For this exercise I calculated the band gaps of 13 crystals that contain beryllium with r2SCAN, running VASP, and collected the results in the table below. The crystal structures come from an earlier relaxation with PBE. The mean atomic mass column is taken from the formula, not from the calculations.

\begin{tabular}{lrrr}
\hline
crystal & structure & mean atomic mass (u) & band gap (eV) \\
\hline
BeO & wurtzite & 13 & 8.3 \\
MgBe3O4 & Cm & 14 & 6.3 \\
MgBeO2 & P3m1 & 16 & 5.2 \\
MgBeO2 & Cm & 16 & 5.0 \\
BaBe3O4 & P-62c & 29 & 4.7 \\
ZnBe3O4 & Amm2 & 20 & 4.1 \\
Y3BePS4 & P-43m & 48 & 2.0 \\
LiBeP & P4/nmm & 16 & 1.6 \\
CaBe2P2 & P-3m1 & 24 & 1.0 \\
LaBeSbO & P4/nmm & 71 & 0.7 \\
BeNiO2 & P3m1 & 25 & 0.7 \\
Be2Cu & cubic Laves & 27 & 0.0 \\
Ti4Mn2BeOs & P4/mmm & 63 & 0.0 \\
\hline
\end{tabular}

I see a tendency for mean atomic mass and band gap to move in opposite directions, with some exceptions. Among the exceptions I count BaBe3O4 and LiBeP. Here the crystal with the higher mean atomic mass, BaBe3O4 (29 u against 16 u), has the larger band gap (4.7 eV against 1.6 eV). A mean band gap of 4.4 eV holds for the 8 crystals that contain oxygen, and one of 0.9 eV for all others.